Crystals of four elements: density of states near the Fermi level, Fermi velocity and net spin moment per atom

For 13 crystals of four elements, the table gives density of states near the Fermi level, Fermi velocity and net spin moment per atom. The values come from WC calculations that I run in FLEUR MaX-R8.1. I relaxed the crystal structures beforehand with PBE, a different method from the one behind these values. The mean atomic mass is not a calculated result. It follows from the formula alone.

```
crystal   structure  mean atomic mass (u)  DOS within 0.2 eV of the Fermi level (states/eV per atom)  mean Fermi velocity (×10⁵ m/s)  net moment per atom (μB)
TiAlNiCu       P4mm                  49.3                                                       0.84                           3.530                      0.10
TiCoNiCu       P4mm                  57.3                                                       0.46                           2.368                      0.07
HfCrCN       P4/mmm                  64.1                                                       0.45                           3.965                      0.56
TiCoCuPd       P4mm                  69.2                                                       0.46                           2.505                      0.00
MnCoNiPd       Pmmm                  69.7                                                       1.15                           2.527                      1.47
CoIrSiGe       Pmm2                  88.0                                                       0.50                           3.591                      0.15
TiCoCuPt       P4mm                  91.4                                                       0.45                           2.503                      0.06
MnCoNiPt       P4mm                  91.9                                                       1.45                           1.969                      1.22
FeCoNiPt       Pmmm                  92.1                                                       0.72                           3.440                      1.40
CoNiCuPt       P4mm                  94.1                                                       1.02                           2.985                      0.60
FeNiPtMo       P4mm                 101.4                                                       0.84                           3.164                      0.83
CoNiPdPt       P4mm                 104.8                                                       1.17                           3.211                      0.82
TaFeNiPt       P4mm                 122.6                                                       0.96                           3.157                      0.85
```

Crystals with a larger net spin moment per atom mostly have a higher density of states near the Fermi level as well, though not without exception. Compare FeCoNiPt with CoNiCuPt. The net spin moment per atom is 1.40 μB for FeCoNiPt and 0.60 μB for CoNiCuPt. The density of states near the Fermi level is 0.72 states/eV per atom and 1.02 states/eV per atom. So FeCoNiPt has the larger net spin moment per atom and yet the lower density of states near the Fermi level.

TiCoCuPd has the smallest net spin moment per atom, 0.00 μB, and MnCoNiPd the largest, 1.47 μB. The crystals that contain titanium (4 of them) have a mean net spin moment per atom of 0.06 μB, the others one of 0.88 μB.